Volume per atom and minimum optical phonon frequency of crystals that contain lead

Below are volume per atom and minimum optical phonon frequency of 10 crystals that contain lead. All values were calculated with SevenNet-l3i5 in SevenNet.

| crystal | structure | volume per atom (Å³) | min. optical phonon at Γ (cm⁻¹) |
|---|---|---|---|
| SrHfPb2O6 | Fm-3m | 17.09 | -214 |
| YPb2BiO6 | Fm-3m | 16.01 | -207 |
| Tl2CuPb2O6 | I4/mmm | 15.50 | -94 |
| Sc2ZnPbO6 | P-6m2 | 13.00 | -91 |
| Ti2SnPb3O9 | P-3m1 | 13.17 | -87 |
| RhPb | P6/mmm | 21.71 | -37 |
| NbAlPb2O6 | Pmm2 | 12.81 | -35 |
| PbClF | P4/nmm | 21.12 | 33 |
| Na2InPb | F-43m | 28.22 | 54 |
| SiSnPb2O8 | Immm | 12.41 | 59 |

Of all entries, Na2InPb has the largest volume per atom, 28.22 Å³, and SiSnPb2O8 the smallest volume per atom, 12.41 Å³. In this set, minimum optical phonon frequency does not follow volume per atom in any clear way. The negative values are imaginary phonon frequencies. They indicate that the structure is not stable in this form.